Here we look at 6 crystals that contain silicon. Their minimum direct gaps were calculated with r2SCAN+D3(BJ) in the unnamed code and are given in the table. The crystal structures had been relaxed with PBE before these calculations. The column with the mean atomic mass needs no calculation, since the formula fixes it.

\begin{tabular}{lrr}
\hline
crystal & minimum direct gap (eV) & mean atomic mass (u) \\
\hline
SiC (R3m) & 3.53 & 20 \\
Na4SiGeO6 (Cm) & 4.06 & 24 \\
SnSiO4 (Cmmm) & 2.51 & 35 \\
Zr3SiO8 (Pmm2) & 3.40 & 36 \\
K2BaSi4 (Ima2) & 1.52 & 47 \\
SrCaSi (Pnma) & 0.71 & 52 \\
\hline
\end{tabular}

On the whole, the mean atomic mass goes down as the minimum direct gap goes up: where the minimum direct gap is larger, the mean atomic mass tends to be lower. Not every pair fits. Na4SiGeO6 has a minimum direct gap of 4.06 eV and SiC one of 3.53 eV, so the minimum direct gap of Na4SiGeO6 is larger, but the mean atomic mass of Na4SiGeO6 is higher: 24 u, compared with 20 u for SiC. The 3 crystals that contain oxygen have a mean minimum direct gap of 3.32 eV, the others one of 1.92 eV. The largest minimum direct gap belongs to Na4SiGeO6 (4.06 eV). The smallest minimum direct gap belongs to SrCaSi (0.71 eV).